**Surface energy and work function of films with (001) faces from calculation**

Calculations with VASP at the PBE level yielded the surface energy and work function reported below for 9 films with (001) faces.

| crystal | crystal structure | film | surface energy (J/m²) | work function (eV) |
|---|---|---|---|---|
| Si2SnO6(001) | C2/c | 7.7 Å | 1.76 | 7.441 |
| CuS2(001) | Pa-3 | 8.7 Å | 0.19 | 5.181 |
| Co2PtSi6(001) | Immm | 5.8 Å | 1.65 | 4.830 |
| V2B3(001) | Cmcm | 7.5 Å | 3.62 | 4.698 |
| PdTe2(001) | Pa-3 | 16.7 Å | 0.24 | 4.679 |
| ScAg2(001) | I4/mmm | 13.5 Å | 1.29 | 4.398 |
| VB(001) | Cmcm | 7.4 Å | 3.87 | 3.971 |
| Ca2InN(001) | Cmcm | 12.5 Å | 0.57 | 3.202 |
| Sc2Pt(001) | Pnma | 12.4 Å | 1.25 | 3.065 |

The work function does not follow the surface energy in any evident way across this set. Among the crystals in the table, VB(001) has the highest surface energy (3.87 J/m²), whereas CuS2(001) has the lowest (0.19 J/m²).